The table below lists the change in volume per atom, substitution energy and distance to the site's neighbours of 11 germanium-doped crystals, all calculated with PBEsol in VASP 6.6.1.

| crystal | crystal structure | defect | change in volume (%) | substitution energy (eV) | mean distance to neighbours (Å) |
|---|---|---|---|---|---|
| Na9Sb2P | Immm | Ge-doped, cell of 24 atoms | -1.0 | 1.974 | 3.367 |
| Sc6FeSb2 | P-62m | Ge-doped, cell of 27 atoms | -1.4 | 0.354 | 2.915 |
| Ta6SnPb | Pm-3 | Ge-doped, cell of 32 atoms | -1.2 | -1.813 | 2.855 |
| Al2Ru | P4/mmm | Ge-doped, cell of 24 atoms | 0.0 | 0.500 | 2.761 |
| Ti5Si3 | P6_3/mcm | Ge-doped, cell of 32 atoms | 0.3 | 0.175 | 2.719 |
| Al2SbAs | R3m | Ge-doped, cell of 28 atoms | -1.8 | 0.625 | 2.444 |
| CaCuP | P6_3/mmc | Ge-doped, cell of 24 atoms | 1.6 | 1.312 | 2.361 |
| Si3N4 | P31c | Ge-doped, cell of 28 atoms | 3.9 | 6.794 | 2.245 |
| AlGa5N6 | P3m1 | Ge-doped, cell of 48 atoms | 3.4 | 5.578 | 2.239 |
| SiO2 | P6_322 | Ge-doped, cell of 36 atoms | 0.5 | 3.761 | 1.730 |
| ZnN2O6 | Pa-3 | Ge-doped, cell of 36 atoms | 4.4 | -0.425 | 1.693 |

Crystals with a larger change in volume per atom tend to have a smaller distance to the site's neighbours, though not in every case. Not every crystal fits. Ge-doped Na9Sb2P has a change in volume per atom of -1.0 % and Ge-doped Al2SbAs one of -1.8 %, so the change in volume per atom of Ge-doped Na9Sb2P is larger. Yet the distance to the site's neighbours of Ge-doped Na9Sb2P is larger: 3.367 Å against 2.444 Å. No crystal in the table exceeds the distance to the site's neighbours of Ge-doped Na9Sb2P, at 3.367 Å, and none falls below that of Ge-doped ZnN2O6, at 1.693 Å. On average, the distance to the site's neighbours is 2.059 Å for the 3 crystals that contain nitrogen and 2.644 Å for the others.

For these defects, which are neutral, the energies are given for atoms exchanged with the pure elements.